### Density of states near the Fermi level and formation energy of crystals of three elements

PBEsol calculations in VASP gave the density of states near the Fermi level and formation energy listed here for 10 crystals of three elements.

```
crystal            DOS within 0.2 eV of the Fermi level (states/eV per atom)  formation energy (eV/atom)
HfTa3C4 (Pm-3m)                                                          0.3                       −0.78
Ga2Hg3Pt3 (Pmm2)                                                         0.3                       −0.09
Hf2VC3 (I4/mmm)                                                          0.4                       −0.72
ZrCu2Bi2 (P-3m1)                                                         0.4                       −0.09
In2SbN (P-4m2)                                                           0.4                        0.25
Ga2InBi3 (P-3m1)                                                         0.5                        0.10
Ni3Ag3Sn2 (P-4m2)                                                        0.5                       −0.04
Nb4VN5 (I4/m)                                                            0.5                       −1.20
CoRuSi2 (P4mm)                                                           0.6                       −0.51
CoNiS3 (R-3)                                                             0.7                       −0.46
```

In2SbN has the highest formation energy in the table, 0.25 eV/atom, and Nb4VN5 the lowest, −1.20 eV/atom. The formation energy does not follow the density of states near the Fermi level in any clear way here.